**Table of minimum direct gap, volume per atom and density, crystals that contain strontium**

The table lists minimum direct gap, volume per atom and density for 10 crystals that contain strontium, calculated with PBEsol+U in SIESTA.

<table>
<tr><th>crystal</th><th>structure</th><th>minimum direct gap (eV)</th><th>volume per atom (Å³)</th><th>density (g/cm³)</th></tr>
<tr><td>SrZrO3</td><td>I4/mcm</td><td>3.7</td><td>13.769</td><td>5.5</td></tr>
<tr><td>Sr2ZrTiO6</td><td>Pmm2</td><td>2.7</td><td>13.183</td><td>5.2</td></tr>
<tr><td>BaSrTi2O6</td><td>P4/mmm</td><td>2.2</td><td>12.440</td><td>5.6</td></tr>
<tr><td>SrSnO3</td><td>I4/mcm</td><td>1.6</td><td>13.498</td><td>6.3</td></tr>
<tr><td>Sr2HfTiO6</td><td>I4/m</td><td>3.0</td><td>12.764</td><td>6.5</td></tr>
<tr><td>BaSrCu2S2F2</td><td>P4mm</td><td>2.1</td><td>17.583</td><td>5.4</td></tr>
<tr><td>SrCu2O2</td><td>I4_1/amd</td><td>2.0</td><td>14.383</td><td>5.7</td></tr>
<tr><td>SrTiO3</td><td>I4/mcm</td><td>2.3</td><td>12.044</td><td>5.1</td></tr>
<tr><td>BaSrHfTiO6</td><td>F-43m</td><td>2.6</td><td>13.184</td><td>6.9</td></tr>
<tr><td>SrHfO3</td><td>I4/mcm</td><td>4.1</td><td>13.495</td><td>7.7</td></tr>
</table>

Volume per atom and minimum direct gap show no clear relation in this table. Averaged over the 3 crystals that contain hafnium, minimum direct gap is 3.2 eV. Over the remaining crystals it is 2.4 eV.

The volume per atom of SrSnO3 and SrHfO3 is almost equal, 13.498 Å³ and 13.495 Å³. Their minimum direct gap differs clearly: 1.6 eV against 4.1 eV. The largest minimum direct gap in the table belongs to SrHfO3 (4.1 eV), the smallest to SrSnO3 (1.6 eV).